What follows is a table of 9 crystals that contain niobium with their mean nearest-neighbour distance, density and maximum zone-centre phonon frequency without LO shift, each value calculated with SevenNet-l3i5 in SevenNet.

\begin{tabular}{lrrrr}
\hline
crystal & structure & mean nearest-neighbour distance (Å) & density (g/cm³) & max. phonon at Γ, no LO shift (cm⁻¹) \\
\hline
NbMnCo3Cu3 & P-4m2 & 2.5378 & 8.803 & 242 \\
TaNbNi6 & Pmm2 & 2.5311 & 10.515 & 249 \\
Ba2SrNb3O9 & P4/mmm & 2.2291 & 6.152 & 549 \\
NbVO4 & P-4m2 & 2.0190 & 5.545 & 602 \\
NaNbO3 & Amm2 & 2.0278 & 4.162 & 630 \\
ZrNbN2 & P-6 & 2.1769 & 7.080 & 632 \\
NbCrC & P4/nmm & 2.0623 & 7.286 & 692 \\
NbV3O8 & Cmmm & 1.9563 & 4.709 & 768 \\
NbZn2AsO7 & C2/m & 1.8346 & 4.638 & 884 \\
\hline
\end{tabular}

TaNbNi6 comes out with the highest density in the table (10.515 g/cm³), and NaNbO3 with the lowest density (4.162 g/cm³). The mean nearest-neighbour distance follows the density fairly well, in the sense that crystals whose density is higher mostly have a larger mean nearest-neighbour distance too.

An example that does not follow the pattern is NbCrC, whose density of 7.286 g/cm³ exceeds the 6.152 g/cm³ of Ba2SrNb3O9, while the mean nearest-neighbour distance of NbCrC (2.0623 Å) is smaller than that of Ba2SrNb3O9 (2.2291 Å). Averaged over the 5 crystals that contain oxygen, the density is 5.041 g/cm³, compared with 8.421 g/cm³ for the rest.

These calculations do not settle whether each of these crystals can be made, and some of them exist only on paper.